Calculated volume per atom and density of crystals that contain zinc

For 13 crystals that contain zinc, the volume per atom and density below were computed with PBE using the unnamed code. The mean atomic mass follows directly from the formula.

```
crystal	mean atomic mass (u)	volume per atom (Å³)	density (g/cm³)
ZnSe3 (P-42_1m)	75.57	31.8	4.0
ZnPt9Si6 (P1)	124.35	15.4	13.4
ZnCd5S6 (P3m1)	68.32	25.0	4.5
ZnTl2 (rutile)	158.05	30.2	8.7
Zn2SnN2 (P-6m2)	55.50	14.7	6.3
Zn4C (P4/mmm)	54.71	15.0	6.0
ZnBe4Se (P3m1)	30.07	14.0	3.6
Zn2Sb (I4_1/amd)	84.17	33.3	4.2
Na3Zn2N (P6/mmm)	35.62	19.8	3.0
ZnCd2O3 (P3m1)	56.37	15.3	6.1
ZnCd5S6 (P-4m2)	68.32	25.0	4.5
Zn5O3 (P3m1)	46.86	13.6	5.7
ZnSn2N2 (P-3m1)	66.16	16.7	6.6
```

Of all entries, Zn2Sb has the largest volume per atom, at 33.3 Å³, while Zn5O3 has the smallest, at 13.6 Å³. The mean atomic mass mostly rises with the volume per atom: a larger volume per atom tends to come with a higher mean atomic mass.

ZnCd5S6 (P3m1) goes against this: its volume per atom is larger than that of ZnPt9Si6 (25.0 Å³ against 15.4 Å³), yet its mean atomic mass is lower (68.32 u against 124.35 u). A further exception concerns Na3Zn2N and Zn2SnN2. Although the volume per atom of Na3Zn2N is larger (19.8 Å³ against 14.7 Å³), its mean atomic mass is lower (35.62 u against 55.50 u). With volume per atom 15.4 Å³ for ZnPt9Si6 and 15.3 Å³ for ZnCd2O3, the two are close, yet their mean atomic masses differ clearly: 124.35 u against 56.37 u.